Crystals that contain nickel: density of states near the Fermi level, degree of spin polarisation near the Fermi level and net spin moment per atom

Calculations with PW91 in VASP gave the density of states near the Fermi level, degree of spin polarisation near the Fermi level and net spin moment per atom shown here for 14 crystals that contain nickel. All structures had been relaxed with PBEsol before these calculations. Mean atomic masses are taken from the formulas, not from the calculations.

```
crystal	structure	DOS within 0.2 eV of the Fermi level (states/eV per atom)	degree of spin polarisation (%)	net moment per atom (μB)	mean atomic mass (u)
FeNiB	Ima2	0.8	33.3	0.654	42
CaCoNiP2	I-4m2	0.7	24.8	0.120	44
CrNi3	R-3m	1.5	16.3	0.196	57
CrNi3	P-6m2	1.5	8.7	0.137	57
CrNi3	Fm-3m	1.2	26.0	0.400	57
CrNi3	I4/mmm	1.0	33.8	0.279	57
FeNi3	Cu3Au type	0.8	61.5	1.158	58
FeCoNi2	Cmmm	0.8	60.3	1.375	58
NiCu	Pmmn	1.0	41.4	0.124	61
HfCoNiSi2	I-4m2	0.7	2.5	0.025	70
Ni2Pd	C2/c	1.6	78.6	0.548	75
NiCuAg	P3m1	0.6	15.2	0.050	77
NiPd	R-3m	1.6	75.5	0.521	83
CoNi2Pt2	Imm2	1.3	61.9	0.758	113
```

HfCoNiSi2 has the smallest net spin moment per atom in the table, at 0.025 μB. The largest net spin moment per atom, 1.375 μB, is found for FeCoNi2. Where the degree of spin polarisation near the Fermi level is higher, the net spin moment per atom is mostly larger as well. Against the trend, Ni2Pd, although its degree of spin polarisation near the Fermi level (78.6 %) is higher than that of FeCoNi2 (60.3 %), has a net spin moment per atom of 0.548 μB, which is smaller than the 1.375 μB of FeCoNi2. NiCu and CrNi3 (Fm-3m) also depart from the tendency. NiCu has the higher degree of spin polarisation near the Fermi level (41.4 % vs. 26.0 %) but the smaller net spin moment per atom (0.124 μB vs. 0.400 μB). Splitting the table into the 3 crystals that contain iron and the rest gives a mean net spin moment per atom of 1.062 μB for the first group and 0.287 μB for the second.